# Computed gap between filled and empty levels and outward shift of the neighbours of point defects in crystals that contain tin

Listed here are 8 point defects in crystals that contain tin together with their gap between filled and empty levels and outward shift of the neighbours, each obtained from a PBEsol calculation in VASP.

| crystal | crystal structure | defect | gap between filled and empty levels (eV) | mean outward shift of neighbours (Å) |
|---|---|---|---|---|
| SiSnC | P3m1 | C vacancy (next to 1 Si), cell of 23 atoms | 0.0 | -0.54 |
| PtSnTe2S2 | Cm | Pt vacancy, cell of 23 atoms | 0.0 | -0.12 |
| Mg2SiSnN4 | I-4 | Mg-on-Si antisite, cell of 32 atoms | 0.0 | 0.26 |
| Si3Ge4Sn3 | R3m | Ge-on-Si antisite (next to 1 Ge and 3 Si), cell of 30 atoms | 0.0 | 0.04 |
| Ge2SnN4 | Imma | Ge-on-Sn antisite, cell of 28 atoms | 0.8 | -0.10 |
| SiSn3O8 | R-3 | Sn vacancy, cell of 23 atoms | 0.0 | 0.11 |
| Si14GeSn | P-42m | Ge-on-Si antisite (site 4 of 5), cell of 32 atoms | 0.2 | 0.03 |
| Si4Ge3Sn | Cm | Ge-on-Sn antisite, cell of 32 atoms | 0.0 | -0.12 |

Plotted against each other, the outward shift of the neighbours and the gap between filled and empty levels of these crystals scatter without a clear trend. The outward shift of the neighbours ranges from -0.54 Å for the C vacancy in SiSnC to 0.26 Å for the Mg-on-Si antisite in Mg2SiSnN4.